This table lists 18 crystals of space group P3m1 that contain selenium together with their transverse speed of sound and c-axis lattice thermal conductivity at 300 K, each computed with PBEsol as implemented in the unnamed plane-wave code.

| crystal | transverse speed of sound (km/s) | c-axis lattice thermal conductivity at 300 K (W/(m K)) |
|---|---|---|
| Zn5CdSe2S4 | 2.44 | 7 |
| Cd6Te3Se2S | 1.56 | 3 |
| Zn3CdSeS3 | 2.40 | 8 |
| ZnCdSe2 | 1.89 | 3 |
| Zn3CdTe2Se2 | 1.90 | 3 |
| Cd4Te2SeS | 1.59 | 3 |
| MgCd3Te2Se2 | 1.59 | 4 |
| Hg6SeS5 | 1.41 | 1 |
| Hg4Te2SeS | 1.30 | 1 |
| Pb3TeSeS | 1.89 | 1 |
| Zn4Te2SeS | 2.21 | 6 |
| Hg6Te3Se2S | 1.29 | 0 |
| MgZn5Se2S4 | 2.55 | 8 |
| MgCd5Te4Se2 | 1.56 | 3 |
| Zn2Cd2Te3Se | 1.70 | 2 |
| ZnCd3Te2Se2 | 1.69 | 4 |
| Cd3HgTe2Se2 | 1.47 | 1 |
| Zn6Te3Se2S | 2.17 | 6 |

On the whole, the data show a positive tendency, with a higher c-axis lattice thermal conductivity at 300 K mostly found alongside a higher transverse speed of sound. One exception is Pb3TeSeS relative to Cd6Te3Se2S. The transverse speed of sound is 1.89 km/s for Pb3TeSeS and 1.56 km/s for Cd6Te3Se2S, but the c-axis lattice thermal conductivity at 300 K of Pb3TeSeS, 1 W/(m K), is lower than the 3 W/(m K) of Cd6Te3Se2S.